Crystals of space group P2/m: density, volume per atom and band gap

This table covers 11 crystals of space group P2/m. For each of them it gives the density, volume per atom and band gap. The values come from r2SCAN+rVV10 calculations run in the unnamed code.

| crystal | density (g/cm³) | volume per atom (Å³) | band gap (eV) |
|---|---|---|---|
| TiTaAg2 | 10.9 | 16.98 | 0.000 |
| TaMoTe4 | 8.2 | 26.70 | 0.000 |
| HfPdSe4 | 7.2 | 23.19 | 0.000 |
| TiTaAl2 | 7.0 | 16.69 | 0.000 |
| ZrTaTe4 | 7.5 | 28.79 | 0.000 |
| TaSnSe4 | 6.8 | 25.08 | 0.000 |
| TaPtTe4 | 8.9 | 27.65 | 0.000 |
| GeSnI2Br2 | 4.8 | 34.74 | 1.809 |
| Al2PBrCl2 | 2.5 | 26.34 | 2.263 |
| Ca4SnPbO8 | 5.5 | 13.27 | 2.513 |
| CaPbI4 | 5.0 | 41.41 | 3.232 |

The density ranges from 2.5 g/cm³ for Al2PBrCl2 to 10.9 g/cm³ for TiTaAg2. Crystals with a higher density mostly have a smaller band gap. Ca4SnPbO8 and GeSnI2Br2 go against this tendency. Ca4SnPbO8 has the higher density, 5.5 g/cm³ against 4.8 g/cm³. Yet its band gap is larger, 2.513 eV against 1.809 eV. CaPbI4 and Al2PBrCl2 likewise contradict the tendency. Of the two, CaPbI4 has the higher density (5.0 g/cm³ versus 2.5 g/cm³). The band gap of CaPbI4 (3.232 eV) is still larger than that of Al2PBrCl2 (2.263 eV). The mean density is 8.2 g/cm³ for the 6 crystals that contain tantalum. For the rest it is 5.0 g/cm³.